### Poisson's ratio, mean nearest-neighbour distance and elastic constant C33 for a set of crystals of space group P-6m2

This table contains Poisson's ratio, mean nearest-neighbour distance and elastic constant C33 of 9 crystals of space group P-6m2. The values come from PET-OMAD-S calculations run in UPET.

| crystal | Poisson's ratio | mean nearest-neighbour distance (Å) | C33 (GPa) |
|---|---|---|---|
| Pd2SnBi | 0.39 | 2.749 | 148.34 |
| Cu3AuSn4 | 0.33 | 2.605 | 151.36 |
| NiIr3 | 0.30 | 2.596 | 520.29 |
| La2Cu2SnPb | 0.29 | 2.881 | 70.16 |
| Ta2V2CN3 | 0.28 | 2.096 | 474.59 |
| Hf2Ta2CN3 | 0.27 | 2.216 | 484.25 |
| Zr3HfN4 | 0.24 | 2.259 | 453.05 |
| TiMo3N4 | 0.23 | 2.125 | 669.46 |
| Ti3MoN4 | 0.21 | 2.118 | 741.75 |

Where the elastic constant C33 is higher, the mean nearest-neighbour distance is usually smaller. The tendency does not hold for NiIr3 compared with Ta2V2CN3. With elastic constant C33 values of 520.29 GPa and 474.59 GPa, their mean nearest-neighbour distances are 2.596 Å and 2.096 Å, so the mean nearest-neighbour distance of NiIr3 is larger. Of all entries, La2Cu2SnPb shows the largest mean nearest-neighbour distance (2.881 Å) and Ta2V2CN3 the smallest (2.096 Å).